We computed maximum atomic spin moment and maximum gap near the Fermi level with r2SCAN in VASP 6.6.1 for 9 point defects in crystals that contain tantalum, and the table gives the results. The geometries come from an earlier relaxation with PBE.

```
crystal	crystal structure	defect	max. spin moment of an atom (μB)	max. gap near the Fermi level (eV)
LuTaO4	P2/c	Ir-doped, cell of 24 atoms	1.14	2.084
TaNbO5	P2_1/m	Ta vacancy, cell of 27 atoms	0.93	1.242
TaSbO5	C2/m	Ta vacancy, cell of 27 atoms	0.90	1.337
LiTaO3	R3c	Li-on-Ta antisite, cell of 40 atoms	0.78	2.293
Li5TaO5	C2/m	20% F	0.41	3.885
Y2TaNbO8	C2	Zr-doped, cell of 24 atoms	0.38	3.635
YTaO4	P2/c	Ta interstitial, cell of 25 atoms	0.35	2.812
Li2TaNbO6	Amm2	Li vacancy, cell of 29 atoms	0.21	3.780
LaLuTa2O8	C2	Hf-doped, cell of 24 atoms	0.20	4.342
```

For the maximum gap near the Fermi level, the extremes are Hf-doped LaLuTa2O8 (4.342 eV) and the Ta vacancy in TaNbO5 (1.242 eV). On the whole, a crystal with a larger maximum atomic spin moment usually has a smaller maximum gap near the Fermi level. Look at Li5TaO5 with 20% F and the Ta interstitial in YTaO4 to see that the rule is not strict: Li5TaO5 with 20% F has a larger maximum atomic spin moment (0.41 μB against 0.35 μB), but a larger maximum gap near the Fermi level (3.885 eV against 2.812 eV).